Computed gap between filled and empty levels, change in volume per atom and distance to the site's neighbours across point defects in crystals that contain silicon

Below are 10 point defects in crystals that contain silicon with their gap between filled and empty levels, change in volume per atom and distance to the site's neighbours. All values were calculated with r2SCAN using the unnamed code.

| crystal | crystal structure | defect | gap between filled and empty levels (eV) | change in volume (%) | mean distance to neighbours (Å) |
|---|---|---|---|---|---|
| ZrSiO4 | I4_1/amd | H-doped, cell of 36 atoms | 0.598 | 0.914 | 1.48 |
| Si3GeO8 | C2 | Ga-doped, cell of 48 atoms | 0.000 | 1.136 | 1.81 |
| SiO2 | P3_221 | 16.7% Au | 0.300 | 3.245 | 1.96 |
| SiGeSn2O8 | Cmm2 | Sb-doped, cell of 48 atoms | 0.000 | 0.983 | 2.04 |
| SnSiO4 | Cmmm | 12.5% N | 1.845 | 1.843 | 2.06 |
| MgSiP2 | I-42d | Ga-doped, cell of 64 atoms | 0.000 | 0.392 | 2.35 |
| SiC | P6_3mc | 16.7% Ge | 0.000 | 11.191 | 2.40 |
| ZnSiP2 | I-42d | 25% Sn | 1.567 | 4.708 | 2.48 |
| CdSiP2 | I-42d | Mg-doped, cell of 32 atoms | 1.602 | −0.227 | 2.54 |
| SiGe3Sn2 | P3m1 | Bi-doped, cell of 36 atoms | 0.000 | 0.993 | 2.79 |

No clear link between the gap between filled and empty levels and the distance to the site's neighbours appears in these data.